We calculated the band gaps of 8 crystals that contain iodine with MS2, using VASP 6.6.1, and collect the results in the table below. Prior to these calculations, the crystal structures were relaxed with PBE+D3(BJ). The column for the mean atomic mass contains values derived from the chemical formulae, not from the calculations.

| crystal | band gap (eV) | mean atomic mass (u) |
|---|---|---|
| K2CaH2I2 (P4/mmm) | 3.92 | 53 |
| Sb4TeSeS2I4 (Pm) | 1.23 | 105 |
| ZrTiI8 (P2) | 1.28 | 115 |
| TiSnI8 (P2) | 0.73 | 118 |
| MgHgI4 (P2_1/m) | 1.91 | 122 |
| HfTiI8 (P2) | 1.26 | 124 |
| TaPtAs2I2 (Pm) | 0.00 | 130 |
| CdPbI4 (P2/m) | 2.31 | 138 |

The band gap and the mean atomic mass vary largely independently of one another in the present data. Among the crystals considered, K2CaH2I2 has the largest band gap (3.92 eV), whereas TaPtAs2I2 has the smallest band gap (0.00 eV).